## Exercise: volume per atom and Fermi velocity for a set of crystals with the hcp structure

Using GPAW with revPBE, the volume per atom and Fermi velocity were calculated for each of 6 crystals with the hcp structure, and the table records the results.

```
crystal,volume per atom (Å³),mean Fermi velocity (×10⁵ m/s)
Nb,18.81,4.774
Zr,23.72,3.289
Sc,25.28,2.222
Pt,15.93,3.541
Tl,32.69,10.142
Ag,18.42,13.463
```

The highest Fermi velocity in the table belonged to Ag, at 13.463 ×10⁵ m/s, while Sc had the lowest Fermi velocity, at 2.222 ×10⁵ m/s. Knowing the volume per atom of a crystal in this set did not tell us much about its Fermi velocity.